Computed Poisson's ratio and elastic constant C12 of crystals that contain cadmium

We calculated the Poisson's ratio and elastic constant C12 of 11 crystals that contain cadmium with r2SCAN. The calculations were run in GPAW, and the results are collected in the table below.

| crystal | Poisson's ratio | C12 (GPa) |
|---|---|---|
| CdO (zinc blende) | 0.4332 | 105 |
| InCd2CuS4 (I-42m) | 0.3570 | 58 |
| ZnCd3S4 (P-43m) | 0.3558 | 57 |
| CdS (zinc blende) | 0.3729 | 55 |
| Zn2Cd2SeS3 (P3m1) | 0.3405 | 48 |
| HgCdTe2 (P4/mmm) | 0.3193 | 41 |
| CdZnS2 (P-4m2) | 0.3408 | 36 |
| Cd2HgTe2S (P3m1) | 0.3554 | 35 |
| ZnCdTe2 (P3m1) | 0.3169 | 33 |
| ZnCdSe2 (P-4m2) | 0.3371 | 31 |
| LiAlCd2Te4 (I-42m) | 0.3178 | 27 |

The Poisson's ratio ranges from 0.3169 for ZnCdTe2 to 0.4332 for CdO. As a rule, crystals with a higher elastic constant C12 also have a higher Poisson's ratio, though the tendency is not strict.

Zn2Cd2SeS3 and Cd2HgTe2S show an exception. The elastic constant C12 is higher for Zn2Cd2SeS3 (48 GPa, against 35 GPa for Cd2HgTe2S), yet the Poisson's ratio of Zn2Cd2SeS3 is lower: 0.3405 against 0.3554. A mean Poisson's ratio of 0.3274 is found for the 4 crystals that contain tellurium, against 0.3625 for all other crystals in the table.